Crystals of three elements, volume per atom, density, maximum zone-centre phonon frequency without LO shift and minimum optical phonon frequency from calculation

The table lists the volume per atom, density, maximum zone-centre phonon frequency without LO shift and minimum optical phonon frequency of 9 crystals of three elements, calculated with r2SCAN+rVV10 in the unnamed plane-wave code.

| crystal | volume per atom (Å³) | density (g/cm³) | max. phonon at Γ, no LO shift (cm⁻¹) | min. optical phonon at Γ (cm⁻¹) |
|---|---|---|---|---|
| GeBi4Te7 (P-3m1) | 33.47 | 7.45 | 152 | 12 |
| HfSeS (P-3m1) | 23.77 | 6.74 | 324 | 15 |
| Cd2SeS (P4/nmm) | 21.33 | 6.54 | 267 | 43 |
| SrSnO2 (P4mm) | 16.97 | 5.83 | 415 | 149 |
| In2PN (Pmc2_1) | 19.97 | 5.71 | 528 | 60 |
| WMo3O12 (Pm) | 12.32 | 5.59 | 1063 | 47 |
| SiCO4 (Cmmm) | 7.44 | 3.87 | 1019 | −712 |
| TiSiS4 (P-4m2) | 22.12 | 2.55 | 613 | 41 |
| K2BrCl (P4/mmm) | 32.76 | 2.45 | 156 | 44 |

Crystals with a higher maximum zone-centre phonon frequency without LO shift tend to have a smaller volume per atom. Compared with SrSnO2, TiSiS4 has a higher maximum zone-centre phonon frequency without LO shift (613 cm⁻¹ against 415 cm⁻¹), while its volume per atom is larger (22.12 Å³ against 16.97 Å³). The volume per atom averages 12.24 Å³ over the 3 entries that contain oxygen and 25.57 Å³ over all other entries. Where the table lists a negative phonon frequency, that frequency is imaginary. Such a mode implies that this form of the structure is not stable.